## Table: formation energy and volume per atom of crystals of space group P6_3/mmc that contain silver

Runs in SevenNet with SevenNet-l3i5 gave the formation energy and volume per atom of the 7 crystals of space group P6_3/mmc that contain silver listed in the table.

\begin{tabular}{lrr}
\hline
crystal & formation energy (eV/atom) & volume per atom (Å³) \\
\hline
BaAgP & -0.7569 & 26.812 \\
GdAgPb & -0.4086 & 25.663 \\
CaAgAs & -0.7504 & 22.862 \\
Mg3Ag & -0.1155 & 20.396 \\
TiAg3 & 0.0965 & 17.688 \\
ZnAg3 & -0.0292 & 17.151 \\
Li3Ag & -0.1559 & 16.994 \\
\hline
\end{tabular}

The table showed a tendency for the volume per atom to be smaller in crystals whose formation energy was higher. Against this tendency, the volume per atom of TiAg3 (17.688 Å³) was larger than that of Li3Ag (16.994 Å³), even though TiAg3 had the higher formation energy (0.0965 eV/atom against -0.1559 eV/atom). Of the crystals in the table, TiAg3 had the highest formation energy (0.0965 eV/atom) and BaAgP the lowest formation energy (-0.7569 eV/atom).